**Crystals of space group P-43m and their calculated mean nearest-neighbour distance, density and band gap**

For 12 crystals of space group P-43m, the mean nearest-neighbour distance, density and band gap given in the table were obtained from SCAN calculations performed with VASP. Unlike the other columns, the mean atomic mass was obtained from the formula rather than from the calculations.

```
crystal,mean atomic mass (u),mean nearest-neighbour distance (Å),density (g/cm³),band gap (eV)
Cd4TeS3,84,2.59,5.081,1.0
Ga4As3N,65,2.20,5.532,0.0
Cd4Se3S,90,2.59,5.362,1.0
Ga3AlAs4,67,2.45,4.882,1.1
Cd4SeS3,78,2.55,4.996,1.3
Ga4AsN3,49,2.05,5.949,0.0
AlB3N4,14,1.64,3.447,4.1
GaAl3As4,56,2.45,4.099,1.4
Si5Ge3,45,2.37,3.547,0.7
Ga4SbN3,55,2.11,6.083,0.0
In4AsN3,72,2.25,6.553,0.0
ScB3N4,17,1.69,3.549,3.3
```

A larger mean nearest-neighbour distance is mostly found in crystals whose mean atomic mass is also higher. This trend does not hold for every pair, however. Of In4AsN3 and GaAl3As4, In4AsN3 has the higher mean atomic mass (72 u against 56 u), yet its mean nearest-neighbour distance (2.25 Å) is smaller than that of GaAl3As4 (2.45 Å).